## Crystals of space group P4mm that contain oxygen compared by band gap, density and lattice parameter a

This memo covers 9 crystals of space group P4mm that contain oxygen. Their band gap, density and lattice parameter a come from WC calculations run in GPAW and are given in the table that follows.

| crystal | band gap (eV) | density (g/cm³) | a (Å) |
|---|---|---|---|
| BaTaNO2 | 0.9 | 8.6 | 4.060 |
| BaTiO3 | 1.8 | 6.1 | 3.969 |
| SrTaNO2 | 1.0 | 7.8 | 3.977 |
| BaSrTi2O6 | 1.8 | 5.6 | 3.937 |
| Sr2ZrTiO6 | 2.0 | 5.2 | 4.001 |
| Ti2SnPbO6 | 0.8 | 6.6 | 5.405 |
| Ti2GePbO6 | 1.3 | 6.1 | 5.337 |
| CaTaNO2 | 1.4 | 6.8 | 3.878 |
| KNbO3 | 1.6 | 4.7 | 3.960 |

The band gap spans a range from 0.8 eV for Ti2SnPbO6 up to 2.0 eV for Sr2ZrTiO6. In most rows, a larger band gap is paired with a lower density. Treat this as a tendency, not a rule. When SrTaNO2 and Ti2SnPbO6 are compared, the tendency is reversed: SrTaNO2 has the larger band gap, 1.0 eV against 0.8 eV, yet its density is higher, 7.8 g/cm³ against 6.6 g/cm³. Group the rows into the 3 crystals that contain tantalum and the rest. The first group has a mean band gap of 1.1 eV, the second a mean of 1.6 eV. For CaTaNO2 1.4 eV, SrTaNO2 1.0 eV, BaTaNO2 0.9 eV, where only one element changes down a group of the periodic table, the band gap decreases throughout. Band gaps from WC usually come out below the measured ones. These results do not establish that each crystal can be made. Some of them exist only as calculated structures.